### Overview of band gap and mean nearest-neighbour distance in films with (11-20) faces

The table below lists the band gap and mean nearest-neighbour distance of 12 films with (11-20) faces, all calculated with LDA in GPAW.

\begin{tabular}{lrrrr}
\hline
crystal & crystal structure & film & band gap (eV) & mean nearest-neighbour distance (Å) \\
\hline
BP(11-20) & wurtzite & 9.5 Å & 1.1 & 1.896 \\
Si2GeC(11-20) & R3m & 6.6 Å & 0.0 & 1.991 \\
Ag3Ge(11-20) & P-6m2 & 8.6 Å & 0.0 & 2.708 \\
TaNbC2(11-20) & R-3m & 6.3 Å & 0.0 & 2.102 \\
HfTiN2(11-20) & P-6m2 & 7.5 Å & 0.0 & 2.051 \\
AlAs(11-20) & wurtzite & 18.0 Å & 1.4 & 2.423 \\
CaBe2As2(11-20) & P-3m1 & 7.6 Å & 1.3 & 2.337 \\
InAs(11-20) & wurtzite & 4.3 Å & 1.7 & 2.551 \\
ZrB2(11-20) & P6/mmm & 9.4 Å & 0.0 & 1.988 \\
NaBiF4(11-20) & R-3m & 4.0 Å & 4.4 & 2.170 \\
TaPbSe2(11-20) & P-6m2 & 6.8 Å & 0.0 & 2.605 \\
TlPb(11-20) & R-3m & 6.9 Å & 0.0 & 3.191 \\
\hline
\end{tabular}

If you sort by mean nearest-neighbour distance, TlPb(11-20) comes out on top with 3.191 Å, while BP(11-20) sits at the bottom with 1.896 Å. If you compare band gap with mean nearest-neighbour distance row by row, no consistent trend shows up.